## Point defects in crystals that contain silicon compared by change in volume per atom and distance to the site's neighbours

Here we compare 13 point defects in crystals that contain silicon. For each one the table gives the change in volume per atom and distance to the site's neighbours. The values come from PBE calculations in VASP.

| crystal | crystal structure | defect | change in volume (%) | mean distance to neighbours (Å) |
|---|---|---|---|---|
| Co4SiGe3 | R3 | 12.5% Zn, +1% biaxial strain in the (0001) plane | 2.292 | 2.6674 |
| PdPtSi2 | Cc | 6.25% Ga | 0.328 | 2.6642 |
| V3Si | Pm-3n | 25% As | 0.582 | 2.6619 |
| Ti3IrSi4 | Pm | 12.5% Ga | 1.048 | 2.6542 |
| Co4Si3Ge | R3 | Al-doped, cell of 32 atoms | 2.200 | 2.6166 |
| Si7C | Amm2 | Sb-doped, cell of 32 atoms | 2.394 | 2.6160 |
| NiSi | P2_13 | 6.25% In | 2.491 | 2.5998 |
| SiGe4 | I-4m2 | 12.5% Al | 1.013 | 2.5157 |
| Si | Ia-3 | H-doped, cell of 32 atoms | -1.236 | 2.3941 |
| Mn5Si3 | P6_3/mcm | 10% Co | -1.816 | 2.3933 |
| IrRuSi4 | P4/mmm | Co-doped, cell of 24 atoms | -1.891 | 2.3266 |
| SiGeO4 | P-42_1m | Sb-doped, cell of 24 atoms | 8.963 | 2.0429 |
| SiO2 | C2 | 12.5% Al | 2.756 | 1.7440 |

At the top of the distance to the site's neighbours scale stands Co4SiGe3 with 12.5% Zn, with 2.6674 Å. At the bottom stands SiO2 with 12.5% Al, with 1.7440 Å. The distance to the site's neighbours neither rises nor falls in any clear way with the change in volume per atom here.